The table below lists the electron affinity and band gap of 20 films that contain lead. I calculated all values with HSE06 in VASP 6.6.1. All structures were first relaxed with PBE, and the calculations start from those.

```
crystal,crystal structure,film,electron affinity (eV),band gap (eV)
Pb2ClOF(110),Cmme,8.0 Å,2.679,3.543
HfPbS3(010),Pnma,3.8 Å,3.759,3.274
Pb6SeS5(010),C2/m,19.2 Å,3.927,0.781
Pb3SeS2(100),C2/m,19.3 Å,3.853,1.007
YPb2BiP2S2(110),–,"12 Å, Bi at the surface",3.587,0.184
HfAl2PbO6(11-20),P-3m1,7.0 Å,2.547,2.858
Pb4SeS3(10-10),R-3m,6.2 Å,4.176,0.821
PbS(001),rock salt,9.0 Å,3.345,1.538
Pb5TeS4(010),C2/m,6.5 Å,4.088,0.716
MgPbSeS(11-20),R3m,4.0 Å,2.611,3.296
Pb2SeS(11-20),R-3m,8.6 Å,3.226,1.885
PbSbBrO2(100),I4mm,5.9 Å,3.994,1.875
Pb5Te2Se3(100),C2/m,12.9 Å,3.934,1.104
SnPb4Te4Se(100),Imm2,9.1 Å,3.684,1.165
Pb5Se4S(100),Immm,8.7 Å,3.447,1.750
Pb2TeSe(11-20),R-3m,4.5 Å,3.317,1.911
MgPbTeSe(11-20),R3m,8.5 Å,3.326,2.202
Sn2Pb3S5(010),C2/m,8.4 Å,3.229,1.693
PbSe(110),rock salt,4.4 Å,3.047,2.208
Na6HgPb2O6(110),–,"7 Å, Pb at the surface",2.797,2.345
```

- Crystals with a larger band gap mostly turn out to have a smaller electron affinity.
- HfPbS3(010) and Sn2Pb3S5(010) break the pattern. With 3.274 eV, HfPbS3(010) has the larger band gap (against 1.693 eV for Sn2Pb3S5(010)), while its electron affinity of 3.759 eV is larger than the 3.229 eV of Sn2Pb3S5(010).
- A second exception involves PbSbBrO2(100) and YPb2BiP2S2(110): PbSbBrO2(100) has the larger band gap (1.875 eV against 0.184 eV), yet its electron affinity of 3.994 eV is larger than the 3.587 eV of YPb2BiP2S2(110).
- HfPbS3(010) and MgPbSeS(11-20) have almost the same band gap, 3.274 eV and 3.296 eV, but clearly different electron affinities: 3.759 eV and 2.611 eV.
- On average, the band gap is 2.655 eV for the 4 crystals that contain oxygen and 1.596 eV for the rest.
- Of all the crystals in the table, Pb2ClOF(110) has the largest band gap, 3.543 eV. The smallest band gap, 0.184 eV, belongs to YPb2BiP2S2(110).